### Crystals of space group Pm and their Young's modulus, minimum optical phonon frequency and transverse speed of sound

We calculated the Young's modulus, minimum optical phonon frequency and transverse speed of sound of 10 crystals of space group Pm at the PET-OMat-S level with UPET 0.3.1. The values are listed in the table below.

```
crystal,Young's modulus (GPa),min. optical phonon at Γ (cm⁻¹),transverse speed of sound (km/s)
MgCdCo2O4,79.18,63,2.39
Ni4Pd3Si,112.26,85,2.05
Ti3IrSi4,180.08,105,3.28
TiNi6Ir2Si3,180.76,70,2.59
Ir4Si3Ge,208.49,83,2.48
Ni3RuSi2Ge2,190.56,116,3.14
Ta3Ir4MoSi4,274.36,89,2.70
CoPd3Pt4Si8,161.48,31,2.50
HfCo2NiSi4,146.93,83,2.72
Ti2V2Si3Sn,162.35,112,3.41
```

Across the table, the minimum optical phonon frequency is highest for Ni3RuSi2Ge2 (116 cm⁻¹) and lowest for CoPd3Pt4Si8 (31 cm⁻¹). In most cases, a crystal whose minimum optical phonon frequency is higher also has a transverse speed of sound that is higher. A comparison of Ni4Pd3Si and TiNi6Ir2Si3 runs against this tendency. Ni4Pd3Si has the higher minimum optical phonon frequency of the two (85 cm⁻¹ against 70 cm⁻¹), while its transverse speed of sound (2.05 km/s) is lower than that of TiNi6Ir2Si3 (2.59 km/s). The 3 crystals that contain cobalt have a mean minimum optical phonon frequency of 59 cm⁻¹, compared with 94 cm⁻¹ for the remainder.